**Calculated densities of states near the Fermi level for crystals of space group P3m1 that contain nitrogen**

The 8 crystals of space group P3m1 that contain nitrogen in this table are compared by densities of states near the Fermi level. The calculations used PBE and were run in CP2K. The crystal structures were relaxed beforehand with r2SCAN. Unlike the calculated properties, the mean atomic mass requires nothing beyond the formula.

```
crystal,mean atomic mass (u),DOS within 0.2 eV of the Fermi level (states/eV per atom)
ZrHf2CN2,81.4,0.266
HfMoCN,75.1,0.366
Ta2NbVN4,70.2,0.369
Hf2VCN2,74.7,0.377
HfTiCN,63.1,0.382
Zr2VCN2,45.6,0.406
NbAlN2,37.0,0.452
Ti2VCN2,31.1,0.460
```

As a rule, a higher density of states near the Fermi level goes with a lower mean atomic mass, though not in every case. Hf2VCN2 and Ta2NbVN4 run against this tendency. Although the density of states near the Fermi level of Hf2VCN2 is higher, 0.377 states/eV per atom as against 0.369 states/eV per atom, its mean atomic mass (74.7 u) is higher than that of Ta2NbVN4 (70.2 u).

The members of the series Ti2VCN2 0.460 states/eV per atom, Zr2VCN2 0.406 states/eV per atom, Hf2VCN2 0.377 states/eV per atom differ in a single element, taken from successive periods of one group. The density of states near the Fermi level drops from each member to the next. The density of states near the Fermi level ranges from 0.266 states/eV per atom for ZrHf2CN2 to 0.460 states/eV per atom for Ti2VCN2.